The following table holds density and effective electron mass of 12 crystals of four elements, as computed with r2SCAN in VASP 6.6.1. Calculations of this kind leave open whether every crystal here can be made. Some of them exist only on paper.

| crystal | structure | density (g/cm³) | electron mass (mₑ) |
|---|---|---|---|
| CdCoC2O6 | R-3 | 4.671 | 2.66 |
| BaMgCl2F2 | Cm | 3.538 | 0.95 |
| Ca2TaInO6 | I4/m | 6.135 | 0.70 |
| La2ScAlO6 | Fm-3m | 6.185 | 0.61 |
| ScAl2Ag3O6 | C2/m | 6.045 | 0.52 |
| ZrSi4GeN8 | I-4 | 4.286 | 0.49 |
| ScAl2InO6 | R3 | 5.152 | 0.44 |
| YSc2Al2N5 | C2/m | 4.610 | 0.41 |
| CsTlICl | P4mm | 4.439 | 0.39 |
| Rb12IBr10Cl | C2/m | 3.871 | 0.33 |
| Sc2Cd3SnO8 | Cm | 5.726 | 0.33 |
| GaInAg2O4 | P2/m | 7.206 | 0.32 |

The density spans from 3.538 g/cm³ for BaMgCl2F2 to 7.206 g/cm³ for GaInAg2O4. The effective electron mass does not follow the density in any clear way here. We split the table: 7 crystals contain oxygen and average 5.874 g/cm³ for the density, the remaining ones 4.149 g/cm³.